For 9 crystals of space group I4mm we calculated the mean nearest-neighbour distance and density with PBEsol, using VASP 6.6.1, and collected the results in the table below. The mean atomic mass in the table is not a result of the calculations. It follows directly from the formula.

| crystal | mean nearest-neighbour distance (Å) | mean atomic mass (u) | density (g/cm³) |
|---|---|---|---|
| YAlInSb3 | 2.8730 | 99.33 | 6.2 |
| Cs2MnHF5 | 2.0603 | 46.31 | 4.0 |
| In4BiSb3 | 3.0231 | 129.19 | 7.7 |
| Ta2V2Si4As3P | 2.5291 | 69.32 | 7.8 |
| KNaNiF4 | 2.1061 | 28.11 | 3.4 |
| SnPb2Se2S | 2.9460 | 120.52 | 7.5 |
| LaMgScO4 | 1.9743 | 38.88 | 5.3 |
| CdSn4Te3S2 | 2.8685 | 103.42 | 6.2 |
| TaVS5 | 2.2104 | 56.03 | 3.0 |

As a rule, the mean atomic mass is higher where the density is higher. This is a tendency, not a strict law. Ta2V2Si4As3P and SnPb2Se2S are an example where the tendency fails: the density of Ta2V2Si4As3P is higher (7.8 g/cm³ against 7.5 g/cm³), and still its mean atomic mass, 69.32 u, is lower than the 120.52 u found for SnPb2Se2S. For SnPb2Se2S the atoms are heavier than for Ta2V2Si4As3P, but they are spread over more space (26.8 Å³ per atom against 14.7 Å³). This makes SnPb2Se2S the less dense one. Ta2V2Si4As3P has the highest density in the table, at 7.8 g/cm³. The lowest density belongs to TaVS5, at 3.0 g/cm³.